# Exercise: heat capacity at 300 K and bulk modulus across crystals that contain bromine

In this exercise we work with 19 crystals that contain bromine, whose heat capacity at 300 K and bulk modulus were computed at the PET-OMAD-S level in UPET. The mean atomic mass is not a calculated result: it follows directly from the formula.

```
crystal     structure  mean atomic mass (u)  isobaric heat capacity at 300 K (J/(K·mol of atoms))  bulk modulus (GPa)
Sr2H2BrCl        P4mm                    49                                                 19.30               37.17
Sr4H4Br3Cl       I4mm                    52                                                 19.46               37.14
SrCa3Br2N2         Pm                    49                                                 23.32               55.26
SrCaBrN          P2/m                    55                                                 23.65               51.23
Sr3CaBr2N2         Pm                    61                                                 23.87               48.98
Ca2PBr           R-3m                    48                                                 24.29               36.43
Ba2BrN           R-3m                    92                                                 24.44               37.70
Cu4IBr3         P-43m                    78                                                 24.54               52.19
K2PdBr4        P4/mmm                    72                                                 25.75               11.69
SrBr2        fluorite                    82                                                 25.77               30.26
K2PtBr4        P4/mmm                    85                                                 25.88               11.72
Rb2BrCl        P4/mmm                    72                                                 26.00               14.78
Rb4BrCl3        Pm-3m                    66                                                 26.09               15.36
K2IBr          P4/mmm                    71                                                 26.12               12.96
RbKBr2         P4/mmm                    71                                                 26.18               14.35
CsBr        rock salt                   106                                                 26.19               12.07
CsK3Br4         Pm-3m                    71                                                 26.23               13.31
Rb3KBr4         Pm-3m                    77                                                 26.36               14.28
Na4I3Br         Pm-3m                    69                                                 26.74               16.85
```

Reading down the column, Na4I3Br has the highest heat capacity at 300 K, 26.74 J/(K·mol of atoms), and Sr2H2BrCl the lowest, 19.30 J/(K·mol of atoms). As a rule, though not without exceptions, a higher bulk modulus goes with a lower heat capacity at 300 K in this table. Na4I3Br runs against this trend. Its bulk modulus is higher than that of K2PdBr4 (16.85 GPa against 11.69 GPa), yet its heat capacity at 300 K is higher (26.74 J/(K·mol of atoms) against 25.75 J/(K·mol of atoms)). Another exception appears with Cu4IBr3 and Sr4H4Br3Cl: Cu4IBr3 has the higher bulk modulus (52.19 GPa against 37.14 GPa), yet its heat capacity at 300 K is higher than that of Sr4H4Br3Cl (24.54 J/(K·mol of atoms) against 19.46 J/(K·mol of atoms)). Similar bulk modulus does not guarantee similar heat capacity at 300 K, as Sr4H4Br3Cl (37.14 GPa, 19.46 J/(K·mol of atoms)) and Ca2PBr (36.43 GPa, 24.29 J/(K·mol of atoms)) show.